Results for crystals that contain hafnium: formation energy and volume per atom

Collected below are the formation energy and volume per atom of 12 crystals that contain hafnium, obtained from WC calculations carried out with SIESTA. Strictly speaking, the mean atomic mass is not an outcome of the calculations but a consequence of the composition given by the formula.

```
crystal	structure	formation energy (eV/atom)	mean atomic mass (u)	volume per atom (Å³)
HfTiTaN3	P3m1	-1.867	74.89	10.501
HfTi2C3	P-3m1	-0.975	51.71	10.797
ZrHf2TiO8	I-42m	-3.526	52.01	10.837
Hf2SiSnO8	Pm	-2.950	52.65	11.259
Zr2HfN3	P2/m	-2.166	67.16	11.767
Sr2HfNbO6	P4/mmm	-3.274	54.26	13.434
NaHf2BiO6	P4/mmm	-2.726	68.49	13.530
ZrHfPb2O6	P4/mmm	-2.613	78.01	14.150
Ba2HfPbO6	P4/mmm	-2.702	75.63	15.144
CsHfTlF6	P3m1	-3.412	69.97	17.452
HfTi3S8	Cmmm	-1.454	48.21	19.782
HfSe2	P2_1/c	-1.270	112.14	22.568
```

At the upper end of the formation energy values stands HfTi2C3 with −0.975 eV/atom. The lower end is held by ZrHf2TiO8, with −3.526 eV/atom. Ordering the crystals by formation energy does not bring any clear order into their values of mean atomic mass. The 6 crystals that contain oxygen have a mean formation energy of −2.965 eV/atom, compared with −1.857 eV/atom for the rest.